Shear modulus and elastic constant C44 in a set of crystals of space group P-6m2

Calculations with PET-OMAD-S, performed in UPET, provide the shear modulus and elastic constant C44 of the 14 crystals of space group P-6m2 tabulated below.

| crystal | shear modulus (GPa) | C44 (GPa) |
|---|---|---|
| Zr4AlGe | 55.4 | 52.96 |
| ZnCu6Ge | 45.2 | 44.72 |
| Ba2Cu2SbP | 27.9 | 30.21 |
| CaLiY6 | 15.1 | 13.41 |
| SiC | 135.7 | 81.21 |
| LaSb2As3 | 25.1 | 46.51 |
| ZrMoC2 | 150.9 | 131.62 |
| PdPtSnBi | 31.9 | 42.26 |
| Ta2NbP3 | 108.5 | 183.37 |
| CuRh3 | 114.7 | 84.55 |
| PtRu5 | 156.2 | 125.17 |
| CaMg14Ta | 20.0 | 19.27 |
| TiNbIr6 | 166.3 | 147.11 |
| LaRu3SiSb | 68.0 | 83.44 |

- Among the entries, TiNbIr6 has the highest shear modulus, at 166.3 GPa, and CaLiY6 has the lowest shear modulus, at 15.1 GPa.
- Ordering the crystals by shear modulus shows that the elastic constant C44 mostly follows. Those with a higher shear modulus usually have a higher elastic constant C44.
- Against this tendency, PtRu5 has a higher shear modulus than Ta2NbP3 (156.2 GPa and 108.5 GPa) but a lower elastic constant C44 (125.17 GPa and 183.37 GPa).
- A comparison of group means shows that the 3 crystals that contain antimony average 40.3 GPa in shear modulus, and the others 90.9 GPa.